## A table of formation energy, mean nearest-neighbour distance, maximum zone-centre phonon frequency without LO shift and minimum optical phonon frequency for crystals of space group P4/mmm that contain oxygen

Below are 10 crystals of space group P4/mmm that contain oxygen with their formation energy, mean nearest-neighbour distance, maximum zone-centre phonon frequency without LO shift and minimum optical phonon frequency, each calculated with MACE-MPA-0+D3(BJ) using MACE.

\begin{tabular}{lrrrr}
\hline
crystal & formation energy (eV/atom) & mean nearest-neighbour distance (Å) & max. phonon at Γ, no LO shift (cm⁻¹) & min. optical phonon at Γ (cm⁻¹) \\
\hline
TiPbTeO2 & -1.31 & 2.3437 & 316.02 & -441 \\
BaSc2HfO6 & -3.10 & 2.1414 & 860.82 & -252 \\
Ba2TiSnO6 & -2.88 & 2.1744 & 668.18 & -232 \\
SrZrAl2O6 & -3.16 & 1.9822 & 843.59 & -206 \\
La2ZnPbO6 & -2.22 & 2.1631 & 796.57 & -202 \\
ZrTiPb2O6 & -2.53 & 2.1561 & 738.27 & -200 \\
Sr3HfTi2O9 & -3.45 & 2.1304 & 824.88 & -168 \\
Ca2ScNbO6 & -3.15 & 2.1197 & 821.41 & -161 \\
Ba2CaTi3O9 & -3.32 & 2.1250 & 832.28 & -153 \\
ZrHfPb2O6 & -2.68 & 2.2437 & 759.41 & -118 \\
\hline
\end{tabular}

In this table, TiPbTeO2 has the highest formation energy, at −1.31 eV/atom, and Sr3HfTi2O9 the lowest, at −3.45 eV/atom. If you sort the crystals by mean nearest-neighbour distance, the formation energy mostly increases along with it, though a few crystals break the pattern. Compare Ba2TiSnO6 and ZrTiPb2O6. The mean nearest-neighbour distance is larger for Ba2TiSnO6 (2.1744 Å against 2.1561 Å), but the formation energy of Ba2TiSnO6 is lower (−2.88 eV/atom against −2.53 eV/atom), contrary to the trend. If we split the table, the 4 crystals that contain lead come to a mean formation energy of −2.19 eV/atom, compared with −3.18 eV/atom for the remaining ones. A word on reading the phonon table: frequencies are imaginary wherever a negative number is shown, and that tells us the structure is unstable in this form.